# Outward shift of the neighbours and maximum shift of a host atom of oxygen vacancies in crystals that contain oxygen

For 8 oxygen vacancies in crystals that contain oxygen, the outward shift of the neighbours and maximum shift of a host atom were calculated with PET-OMat-S, using UPET 0.3.1, and the results are collected in the following table.

| crystal | crystal structure | defect | mean outward shift of neighbours (Å) | max. shift of a host atom (Å) |
|---|---|---|---|---|
| Mg5ZnO6 | C2/m | O vacancy (next to 4 Mg and 2 Zn), cell of 23 atoms | 0.0 | 0.43 |
| CoPtO2 | R-3m | O vacancy, cell of 27 atoms | -0.1 | 0.20 |
| Sr2TiMoO6 | I4/m | O vacancy (site 1 of 2), cell of 29 atoms | 0.1 | 0.16 |
| TaNbAs2O10 | Pm | O vacancy (site 2 of 10), cell of 27 atoms | 0.2 | 1.63 |
| Y2O3 | P6/mmm | O vacancy, cell of 29 atoms | 0.1 | 0.06 |
| IrRuW2O8 | Cmm2 | O vacancy (site 1 of 4), cell of 23 atoms | -0.3 | 0.47 |
| Hf2TiGeO8 | Cm | O vacancy (site 3 of 8), cell of 35 atoms | 0.1 | 2.28 |
| NaCu7O4 | C2/m | O vacancy (3-fold site), cell of 23 atoms | -0.2 | 0.65 |

The outward shift of the neighbours is largest for the O vacancy in TaNbAs2O10, at 0.2 Å, and smallest for the O vacancy in IrRuW2O8, at -0.3 Å. Knowing the maximum shift of a host atom of a crystal in this table does not allow a reliable estimate of its outward shift of the neighbours.